Calculated mean nearest-neighbour distance and lattice parameter c of crystals with the wurtzite structure

Using rev-vdW-DF2 as implemented in CP2K, we obtain the mean nearest-neighbour distance and lattice parameter c of 11 crystals with the wurtzite structure, shown in the table.

| crystal | mean nearest-neighbour distance (Å) | c (Å) |
|---|---|---|
| TaAs | 2.6319 | 9.39 |
| WP | 2.3993 | 8.17 |
| GePb | 2.7840 | 7.49 |
| GaSb | 2.6916 | 7.23 |
| AlAs | 2.4772 | 6.65 |
| WN | 1.9929 | 6.43 |
| AlP | 2.3789 | 6.38 |
| WC | 1.9757 | 5.99 |
| InN | 2.1881 | 5.81 |
| CdO | 2.2203 | 5.80 |
| AlN | 1.8991 | 5.01 |

The lattice parameter c ranges from 5.01 Å for AlN to 9.39 Å for TaAs. In most cases, the crystal with the larger lattice parameter c also has the larger mean nearest-neighbour distance. The tendency does not hold for TaAs and GePb. With a lattice parameter c of 9.39 Å, TaAs exceeds GePb (7.49 Å) in this respect, but its mean nearest-neighbour distance of 2.6319 Å is smaller than that of GePb, which is 2.7840 Å. Another exception involves WP and GaSb. The lattice parameter c of WP is larger, at 8.17 Å compared with 7.23 Å, but its mean nearest-neighbour distance of 2.3993 Å is smaller than the 2.6916 Å of GaSb. Moving one element down its group gives the series AlN 5.01 Å, AlP 6.38 Å, AlAs 6.65 Å, and the lattice parameter c grows at each step.